Let us work through a set of 16 crystals of three elements. Their volume per atom and effective electron mass were calculated with VASP at the N12 level and are listed below. The mean atomic mass listed here follows from the formula and does not depend on the calculations.

```
crystal	structure	volume per atom (Å³)	mean atomic mass (u)	electron mass (mₑ)
BaPdTe	I4_1md	28.60	124	0.13
MgHgTe2	I-42d	34.15	120	0.08
LuAuO2	P6_3/mmc	15.53	101	0.64
MgZn5Te6	Pmm2	28.98	93	0.10
Al3BiAs2	Imm2	25.07	73	0.07
MgZn5Se6	Pmm2	23.02	69	0.12
Al3SbAs2	Imm2	24.24	59	0.33
BaPdO3	P6_3/mmc	14.59	58	1.09
SrSnO3	I4/mcm	13.11	51	0.31
BaZn3O4	Cmmm	15.43	50	0.33
Ga6AsN5	P31m	12.69	47	0.15
BaTiO3	R3m	12.76	47	1.35
BaSiO3	cubic perovskite	10.62	43	0.28
Ca3Nb2O8	C2/m	14.32	33	0.76
MgTiO3	R3c	9.98	24	2.07
MgSiO3	R3c	8.18	20	0.49
```

As a rule, volume per atom and mean atomic mass move together in this table. A larger volume per atom tends to come with a higher mean atomic mass, though not in every case. An exception appears with Ca3Nb2O8 and Ga6AsN5. Although Ca3Nb2O8 has the larger volume per atom (14.32 Å³ against 12.69 Å³), its mean atomic mass of 33 u is lower than the 47 u of Ga6AsN5.

Here is one more exception to the tendency. Compare Al3BiAs2 (volume per atom: 25.07 Å³, mean atomic mass: 73 u) with LuAuO2 (volume per atom: 15.53 Å³, mean atomic mass: 101 u). Of the two, Al3BiAs2 has the larger volume per atom, but its mean atomic mass is lower. A useful pair to look at is LuAuO2 and BaZn3O4. With a volume per atom of 15.53 Å³ and 15.43 Å³ they are close, yet the mean atomic mass is 101 u for LuAuO2 and 50 u for BaZn3O4. If we pick out the 3 crystals that contain tellurium, their mean volume per atom is 30.58 Å³, compared with 15.35 Å³ for the remaining ones. Of all the crystals listed, MgHgTe2 has the largest volume per atom, 34.15 Å³, while MgSiO3 has the smallest, 8.18 Å³.